Calculated ionisation energy and minimum direct gap of films that contain germanium

VASP calculations with r2SCAN gave the ionisation energy and minimum direct gap of the 10 films that contain germanium tabulated below. Before these calculations, each structure was relaxed with LDA.

| crystal | crystal structure | film | ionisation energy (eV) | minimum direct gap (eV) |
|---|---|---|---|---|
| SiGeO4(100) | P-42_1m | 8.5 Å | 8.867 | 3.8 |
| GeO2(0001) | P3_121 | 11.2 Å | 8.667 | 3.8 |
| GeSnS2(010) | Cm | 3.9 Å | 5.077 | 1.7 |
| Si2GeN4(010) | P2_1/m | 7.4 Å | 6.017 | 1.3 |
| Si3Ge(100) | C2/m | 18.9 Å, H-capped | 4.760 | 1.0 |
| GeS2(10-11) | P3_221 | 8.0 Å | 6.484 | 1.0 |
| GeSn(10-10) | wurtzite | 11.1 Å, H-capped | 4.475 | 0.9 |
| Ge2Sb2Se5(010) | Cm | 11.2 Å | 4.532 | 0.7 |
| Sc2GeTe3Se(010) | Imm2 | 8.6 Å | 4.404 | 0.7 |
| Sc2GeTe2Se2(100) | Imm2 | 8.3 Å | 4.456 | 0.6 |

Of these crystals, SiGeO4(100) has the highest ionisation energy, at 8.867 eV, and Sc2GeTe3Se(010) the lowest ionisation energy, at 4.404 eV. The ionisation energy mostly follows the minimum direct gap, being higher in crystals whose minimum direct gap is larger. Against this, GeSnS2(010) has a larger minimum direct gap than GeS2(10-11) (1.7 eV against 1.0 eV) but a lower ionisation energy (5.077 eV against 6.484 eV). Crystals that contain selenium (3 in the table) average 4.464 eV in ionisation energy, the remaining ones 6.335 eV.